The formation energy, band gap and effective electron mass of 7 crystals of space group P-42m were calculated with PBE in Quantum ESPRESSO, and the results are collected in the following table.

<table>
<tr><th>crystal</th><th>formation energy (eV/atom)</th><th>band gap (eV)</th><th>electron mass (mₑ)</th></tr>
<tr><td>Mg3Cd3P4</td><td>-0.1898</td><td>0.303</td><td>0.1</td></tr>
<tr><td>Al2GaBAs4</td><td>-0.2061</td><td>0.480</td><td>0.2</td></tr>
<tr><td>YGa6InN8</td><td>-0.4337</td><td>1.167</td><td>0.1</td></tr>
<tr><td>MgZn2CdSe4</td><td>-0.8053</td><td>1.225</td><td>0.1</td></tr>
<tr><td>GaInB2N4</td><td>-0.1625</td><td>1.774</td><td>0.3</td></tr>
<tr><td>Al5Ga2InN8</td><td>-0.9294</td><td>2.357</td><td>0.2</td></tr>
<tr><td>Zr2HfSnO8</td><td>-2.9481</td><td>3.828</td><td>0.9</td></tr>
</table>

Zr2HfSnO8 and Mg3Cd3P4 mark the two ends of the band gap range, at 3.828 eV and 0.303 eV respectively. A larger effective electron mass is, for most entries, accompanied by a larger band gap. Compared with MgZn2CdSe4, Al2GaBAs4 combines a larger effective electron mass (0.2 mₑ versus 0.1 mₑ) with a smaller band gap (0.480 eV versus 1.225 eV), contrary to the tendency stated above.